Elastic constant C44 and maximum atomic spin moment of crystals that contain cobalt

We calculated the elastic constant C44 and maximum atomic spin moment of 20 crystals that contain cobalt with PBEsol in the unnamed plane-wave code, and the results are listed below.

| crystal | structure | C44 (GPa) | max. spin moment of an atom (μB) |
|---|---|---|---|
| Al3CoNiRh | P4mm | 131 | 0.4 |
| Co2Mo | cubic Laves | 148 | 0.5 |
| Ti2Co3Ir3 | R-3m | 125 | 0.6 |
| CaCoNiSn2 | I-4m2 | 16 | 0.8 |
| CaCo2O6 | P-31m | 49 | 1.1 |
| Nb2CoRu | P4/mmm | 55 | 1.2 |
| TaCo | CsCl type | 74 | 1.4 |
| CrGaCo2 | Heusler | 153 | 1.4 |
| Co3Rh | Cu3Au type | 163 | 1.7 |
| CoAu3 | Cu3Au type | 23 | 1.8 |
| CoPt3 | Cu3Au type | 131 | 1.9 |
| KCoF3 | cubic perovskite | 30 | 2.5 |
| MnFe4Co3 | Im-3m | 140 | 2.6 |
| FeCo8 | I4/mmm | 155 | 2.6 |
| Mn2CoIrGe2 | P-6m2 | 29 | 2.6 |
| MnCoOsSi | F-43m | 143 | 2.7 |
| Fe4Co3Pd | Im-3m | 133 | 2.8 |
| MnCoRuSi | F-43m | 137 | 2.8 |
| MnCoIrGe | F-43m | 111 | 3.3 |
| K2MnCoF6 | P4/mmm | 26 | 4.0 |

Of all the crystals in the table, Co3Rh has the highest elastic constant C44 at 163 GPa, while CaCoNiSn2 has the lowest elastic constant C44 at 16 GPa. For these crystals, the elastic constant C44 and the maximum atomic spin moment appear to vary independently of each other.